### Films with (110) faces: electron affinity, surface energy, minimum direct gap and mean nearest-neighbour distance

Here are 12 films with (110) faces, each with its electron affinity, surface energy, minimum direct gap and mean nearest-neighbour distance. None of these numbers is measured. They come from PBE+D3(BJ) calculations that I ran in CP2K.

| crystal | crystal structure | film | electron affinity (eV) | surface energy (J/m²) | minimum direct gap (eV) | mean nearest-neighbour distance (Å) |
|---|---|---|---|---|---|---|
| In2Si2O7(110) | C2/m | 10.3 Å | 5.32 | 1.04 | 2.244 | 1.7333 |
| LiGaO2(110) | P4/mmm | 6.4 Å | 5.21 | 0.89 | 0.944 | 1.9282 |
| InP(110) | zinc blende | 12.6 Å | 4.23 | 0.81 | 1.055 | 2.5476 |
| SiO2(110) | rutile | 5.9 Å | 4.23 | 1.35 | 4.028 | 1.7046 |
| Hg2TeSe(110) | Pmc2_1 | 3.9 Å | 4.20 | 0.23 | 0.978 | 2.6828 |
| InAs(110) | zinc blende | 8.6 Å | 4.07 | 0.64 | 0.811 | 2.6489 |
| AlAs(110) | zinc blende | 8.1 Å | 4.06 | 0.97 | 1.709 | 2.4455 |
| ZnCdTe2(110) | I-42d | 8.9 Å | 3.50 | 0.39 | 1.721 | 2.6724 |
| CuI(110) | zinc blende | 10.6 Å | 3.12 | 0.30 | 1.553 | 2.5855 |
| RbKIBr(110) | P4/mmm | 14.1 Å | 1.66 | 0.18 | 4.097 | 3.4482 |
| LiCl(110) | rock salt | 9.0 Å | 1.62 | 0.61 | 4.992 | 2.4466 |
| KF(110) | rock salt | 3.8 Å | 1.02 | 0.49 | 4.788 | 2.5082 |

I see a general tendency for the mean nearest-neighbour distance to be smaller when the surface energy is higher. It is a tendency, not a law. InP(110) and LiCl(110) break the pattern. With 0.81 J/m², InP(110) has the higher surface energy (against 0.61 J/m² for LiCl(110)), while its mean nearest-neighbour distance of 2.5476 Å is larger than the 2.4466 Å of LiCl(110). A further case is InAs(110) compared with KF(110). Here InAs(110) has the higher surface energy (0.64 J/m², against 0.49 J/m² for KF(110)), and still its mean nearest-neighbour distance of 2.6489 Å is larger than the 2.5082 Å I obtained for KF(110). The largest mean nearest-neighbour distance in the table belongs to RbKIBr(110), at 3.4482 Å, and the smallest to SiO2(110), at 1.7046 Å.